**Densities of states near the Fermi level for a set of crystals that contain aluminium**

Using VASP with r2SCAN, I obtained densities of states near the Fermi level for 8 crystals that contain aluminium. These are listed in the table. The crystal structures were relaxed beforehand with PBE. The column with the mean atomic mass comes from the formulas, not from the calculations.

| crystal | structure | DOS within 0.2 eV of the Fermi level (states/eV per atom) | mean atomic mass (u) |
|---|---|---|---|
| MgAl2 | Cmcm | 0.39 | 26.1 |
| Al6CoPt | P-6m2 | 0.33 | 52.0 |
| CsLaAl2Ge2 | Pmm2 | 0.50 | 78.5 |
| AlGaAsN | P3m1 | 0.10 | 46.4 |
| TiAl5CoMo | P4/mmm | 0.62 | 42.2 |
| Al4NiCu2Pt | Pmm2 | 0.23 | 61.1 |
| Nb3AlN4 | P-6m2 | 0.03 | 45.2 |
| Zn2AlNi3 | P4/mmm | 0.45 | 55.6 |

I find the highest density of states near the Fermi level for TiAl5CoMo (0.62 states/eV per atom) and the lowest for Nb3AlN4 (0.03 states/eV per atom). I see no clear relation between the density of states near the Fermi level and the mean atomic mass in this table.